The Young's modulus and longitudinal speed of sound of 8 crystals of space group R3 that contain oxygen are listed in the table below. All values were calculated with MACE-MPA-0 in MACE.

```json
[
  {"crystal": "KLi3Nb4O12", "Young's modulus (GPa)": 88.00, "longitudinal speed of sound (km/s)": 5.33},
  {"crystal": "LiSn2SbO6", "Young's modulus (GPa)": 105.30, "longitudinal speed of sound (km/s)": 4.87},
  {"crystal": "Na2ZrMoO6", "Young's modulus (GPa)": 138.50, "longitudinal speed of sound (km/s)": 6.34},
  {"crystal": "Y3Sc2In3O12", "Young's modulus (GPa)": 163.69, "longitudinal speed of sound (km/s)": 6.49},
  {"crystal": "InCuSi2O6", "Young's modulus (GPa)": 180.56, "longitudinal speed of sound (km/s)": 6.92},
  {"crystal": "LaAl2Ga5O12", "Young's modulus (GPa)": 194.04, "longitudinal speed of sound (km/s)": 6.94},
  {"crystal": "Mg2TiSnO6", "Young's modulus (GPa)": 194.10, "longitudinal speed of sound (km/s)": 7.42},
  {"crystal": "Al3GaO6", "Young's modulus (GPa)": 323.71, "longitudinal speed of sound (km/s)": 9.35}
]
```

Crystals with a higher longitudinal speed of sound tend to have a higher Young's modulus as well. An exception to this tendency is provided by KLi3Nb4O12 and LiSn2SbO6: KLi3Nb4O12 has the higher longitudinal speed of sound of the two (5.33 km/s against 4.87 km/s), yet its Young's modulus (88.00 GPa) is lower than that of LiSn2SbO6 (105.30 GPa). The Young's modulus is highest for Al3GaO6 (323.71 GPa) and lowest for KLi3Nb4O12 (88.00 GPa).